# Elemental crystals: volume per atom, maximum zone-centre phonon frequency without LO shift and elastic constant C12

We calculated the volume per atom, maximum zone-centre phonon frequency without LO shift and elastic constant C12 of 6 elemental crystals with r2SCAN, using GPAW. The results are summarized in the table.

```json
[
  {"crystal": "Zr (P6/mmm)", "volume per atom (Å³)": 23.07, "max. phonon at Γ, no LO shift (cm⁻¹)": 156.2, "C12 (GPa)": 71},
  {"crystal": "Al (P6_3/mmc)", "volume per atom (Å³)": 15.99, "max. phonon at Γ, no LO shift (cm⁻¹)": 346.3, "C12 (GPa)": 67},
  {"crystal": "C (diamond)", "volume per atom (Å³)": 5.62, "max. phonon at Γ, no LO shift (cm⁻¹)": 1322.0, "C12 (GPa)": 122},
  {"crystal": "Te (P3_121)", "volume per atom (Å³)": 36.02, "max. phonon at Γ, no LO shift (cm⁻¹)": 140.9, "C12 (GPa)": 6},
  {"crystal": "Sn (diamond)", "volume per atom (Å³)": 35.17, "max. phonon at Γ, no LO shift (cm⁻¹)": 189.9, "C12 (GPa)": 32},
  {"crystal": "Ta (P6/mmm)", "volume per atom (Å³)": 18.51, "max. phonon at Γ, no LO shift (cm⁻¹)": 152.8, "C12 (GPa)": 173}
]
```

The highest elastic constant C12 in the table belongs to Ta, at 173 GPa, and the lowest to Te, at 6 GPa. Crystals with a larger volume per atom tend to have a lower elastic constant C12. Compare Zr with Al: the volume per atom is 23.07 Å³ for Zr and 15.99 Å³ for Al, so Zr has the larger volume per atom. Its elastic constant C12, however, is higher, 71 GPa against 67 GPa.